Band gap and effective hole mass for a set of crystals that contain sulfur

Calculated band gap and effective hole mass are given for 9 crystals that contain sulfur, using LDA as implemented in SIESTA 5.4.2. Prior to these calculations, the geometries were relaxed using rVV10.

```json
[
  {"crystal": "GeBi2Sb2S7 (P3m1)", "band gap (eV)": 0.4, "hole mass (mₑ)": 0.40},
  {"crystal": "CdSn5S6 (Pm)", "band gap (eV)": 0.5, "hole mass (mₑ)": 0.41},
  {"crystal": "WMo3S12 (Pm)", "band gap (eV)": 0.6, "hole mass (mₑ)": 1.04},
  {"crystal": "Mo2Te2SeS (Cm)", "band gap (eV)": 0.5, "hole mass (mₑ)": 1.40},
  {"crystal": "In2SiS3 (P-1)", "band gap (eV)": 1.4, "hole mass (mₑ)": 0.53},
  {"crystal": "Bi4Se3S3 (Pm)", "band gap (eV)": 1.0, "hole mass (mₑ)": 1.32},
  {"crystal": "MoS2 (P6_3/mmc)", "band gap (eV)": 0.8, "hole mass (mₑ)": 0.73},
  {"crystal": "Sn4TeSeS2 (Pm)", "band gap (eV)": 0.6, "hole mass (mₑ)": 0.71},
  {"crystal": "Pb2SeS (Amm2)", "band gap (eV)": 0.7, "hole mass (mₑ)": 0.24}
]
```

Effective hole masses range from 0.24 mₑ for Pb2SeS to 1.40 mₑ for Mo2Te2SeS. The tabulated values show no consistent link between effective hole mass and band gap. On average, effective hole mass is 1.06 mₑ for the 3 crystals that contain molybdenum and 0.60 mₑ for the rest. As is common for LDA, the calculated band gaps are usually smaller than measured ones.